We calculated the longitudinal speed of sound and elastic constant C13 of 12 crystals that contain selenium with PET-MAD-S 1.6, using UPET 0.3.1, and collected the results in the table below. Unlike the other columns, the mean atomic mass needs no calculation. The formula gives it.

```
crystal,structure,longitudinal speed of sound (km/s),mean atomic mass (u),C13 (GPa)
MgZn4SeS4,R3m,5.232,49.30,40
Zr4SeS7,R3m,4.595,55.69,20
Al2Se3,R-3c,5.432,58.18,48
Li2CdSiSe4,I-4,3.738,58.78,31
Zr2SeC,R-3m,6.352,68.36,80
GaCuSe2,P-4m2,4.316,72.80,53
Zn2TeSe,P3m1,4.002,84.33,30
ZnHgSeS,P3m1,3.618,94.25,38
ZnSnTeSe,P4/mmm,3.795,97.67,23
MgSnPbSe3,P3m1,3.767,97.85,40
WSe3,P6/mmm,4.315,105.19,24
Tl5CuSe8,P-42m,2.651,122.66,23
```

The longitudinal speed of sound is highest for Zr2SeC (6.352 km/s) and lowest for Tl5CuSe8 (2.651 km/s). On the whole, the mean atomic mass drops as the longitudinal speed of sound rises, though not in every case. WSe3 and Li2CdSiSe4 run the other way. The longitudinal speed of sound of WSe3, at 4.315 km/s, is higher than the 3.738 km/s of Li2CdSiSe4, yet the mean atomic mass of WSe3 is higher, at 105.19 u against 58.78 u.

Some of these crystals exist only on paper. Whether the others can all be made is not something these calculations show.